### Surface energy and mean nearest-neighbour distance of films with (100) faces

The table lists surface energy and mean nearest-neighbour distance for 14 films with (100) faces. All values are calculated with rigid-ion Morse in LAMMPS.

| crystal | crystal structure | film | surface energy (J/m²) | mean nearest-neighbour distance (Å) |
|---|---|---|---|---|
| MgZn3O4(100) | Imm2 | 8.6 Å | 1.15 | 1.99 |
| BaSrTiO4(100) | I4mm | 3.9 Å | 1.02 | 2.12 |
| SiGeO4(100) | Cmmm | 9.1 Å | 2.07 | 1.77 |
| CaLi2SiO4(100) | I-42m | 7.5 Å | 1.26 | 1.78 |
| Al2O3(100) | C2/m | 11.5 Å | 1.72 | 1.75 |
| ScAlO3(100) | C2/m | 18.5 Å | 1.01 | 1.81 |
| Mg2ZnO3(100) | P2_1/m | 15.3 Å | 2.75 | 2.03 |
| GeO2(100) | P4_2/mnm | 11.1 Å | 2.10 | 1.83 |
| SrZrO3(100) | Pnma | 8.8 Å | 1.87 | 2.15 |
| TiGeO4(100) | Cmmm | 16.2 Å | 1.86 | 1.87 |
| SnSiO4(100) | P-42_1m | 4.5 Å | 1.30 | 1.66 |
| Sr2ZrSnO6(100) | I4/m | 11.6 Å | 1.77 | 2.13 |
| MgCoO2(100) | Pmn2_1 | 9.8 Å | 1.24 | 1.95 |
| ZrTiO4(100) | Pmma | 7.8 Å | 1.69 | 1.93 |

Mg2ZnO3(100) has the highest surface energy (2.75 J/m²), and ScAlO3(100) has the lowest surface energy (1.01 J/m²). No clear link between surface energy and mean nearest-neighbour distance appears here.